Below are 12 films that contain iron with their density of states near the Fermi level and net spin moment per atom, each calculated in the unnamed plane-wave code using r2SCAN. All structures were relaxed with PBE before these calculations.

| crystal | crystal structure | film | DOS within 0.2 eV of the Fermi level (states/eV per atom) | net moment per atom (μB) |
|---|---|---|---|---|
| MnFeB8(110) | P2/m | 7.5 Å | 0.22 | 0.13 |
| AlFeCo2(110) | – | 8 Å, Al at the surface | 0.31 | 1.41 |
| FeSb2(001) | – | 8 Å, Fe at the surface | 0.46 | 0.68 |
| FeCoNi2Si4(110) | – | 9 Å, Fe at the surface | 0.52 | 0.33 |
| KFe2As2(101) | I4/mmm | 7.2 Å | 0.65 | 1.06 |
| Fe3Co(010) | – | 8 Å, Co at the surface | 0.67 | 2.55 |
| GaFe3(111) | Cu3Au type | 8.4 Å | 0.69 | 1.93 |
| FeNi(101) | P4/mmm | 8.2 Å | 0.74 | 1.82 |
| MnFe2Co(010) | Imm2 | 6.0 Å | 0.83 | 2.78 |
| Fe3CoNiPt(010) | Amm2 | 5.6 Å | 0.84 | 2.05 |
| MnFe6(100) | C2/m | 10.1 Å | 0.87 | 2.85 |
| MnFe3(010) | Cmmm | 4.0 Å | 1.33 | 2.74 |

- Crystals with a higher density of states near the Fermi level tend to have a larger net spin moment per atom as well.
- Compare FeCoNi2Si4(110) with AlFeCo2(110): the density of states near the Fermi level of FeCoNi2Si4(110) is higher at 0.52 states/eV per atom (against 0.31 states/eV per atom), but its net spin moment per atom of 0.33 μB is smaller than the 1.41 μB of AlFeCo2(110).
- The highest density of states near the Fermi level belongs to MnFe3(010) (1.33 states/eV per atom), the lowest to MnFeB8(110) (0.22 states/eV per atom).